Table of crystals that contain rubidium with their net spin moments per atom

The following table collects calculated net spin moments per atom for 10 crystals that contain rubidium. We obtain them with PBEsol in SIESTA. We take the mean atomic mass from the chemical formula. No calculation is needed for it.

| crystal | net moment per atom (μB) | mean atomic mass (u) |
|---|---|---|
| RbNaCuBr4 (I-4m2) | 0.000 | 70.23 |
| RbScCuN2 (P-4m2) | 0.000 | 44.40 |
| RbCoF3 (P4/mmm) | 0.000 | 40.28 |
| RbKRhF6 (F-43m) | 0.106 | 37.94 |
| RbKCuBr4 (I-4m2) | 0.133 | 72.53 |
| Rb2CuBr2Cl2 (Cmce) | 0.138 | 66.46 |
| RbFe2As2 (I4/mmm) | 0.303 | 69.40 |
| Rb2LiMnF6 (Fm-3m) | 0.400 | 34.68 |
| RbScFeN2 (P-4m2) | 0.449 | 42.86 |
| Rb2MnTe2 (Ibam) | 1.000 | 96.21 |

The 4 crystals that contain copper have a mean net spin moment per atom of 0.068 μB, the others a mean of 0.376 μB. The data give no clear link between the net spin moment per atom and the mean atomic mass.